Entries: 13 crystals of two elements. Columns: density, elastic constant C12 and elastic constant C33, as calculated with rVV10 in the unnamed code.

```
crystal  structure  density (g/cm³)  C12 (GPa)  C33 (GPa)
WSe2      P6_3/mmc              8.8       37.7       56.0
TaSe2    CdI2 type              8.2       24.2       52.5
NiSe2       P6_3mc              6.1       53.9       59.4
NbSe2     P6_3/mmc              6.0       47.0       53.2
GeO         P4/nmm              4.9      113.5       35.7
SiS2     CdI2 type              2.7       43.8       37.9
ZrTe2    CdI2 type              6.1       16.2       46.5
CuO         P4/nmm              5.5      163.6       40.5
ZnCl2         R-3m              3.5       32.8       31.2
SnI2          R-3m              5.0       12.3       24.9
ZnI2      P4_2/nmc              4.9        4.3       22.1
PbI2          P3m1              6.0       12.6       24.0
TaSe2     P6_3/mmc              8.1       51.0       54.4
```

Of all entries, WSe2 has the highest density at 8.8 g/cm³, while SiS2 has the lowest at 2.7 g/cm³. The density and the elastic constant C33 tend to rise together, with some exceptions. Not every pair follows this. For PbI2 the density is 6.0 g/cm³, for SiS2 it is 2.7 g/cm³, yet the elastic constant C33 of PbI2, at 24.0 GPa, is lower than the 37.9 GPa of SiS2. Crystals that contain selenium, 5 in all, show a mean density of 7.4 g/cm³. For the others the mean is 4.8 g/cm³.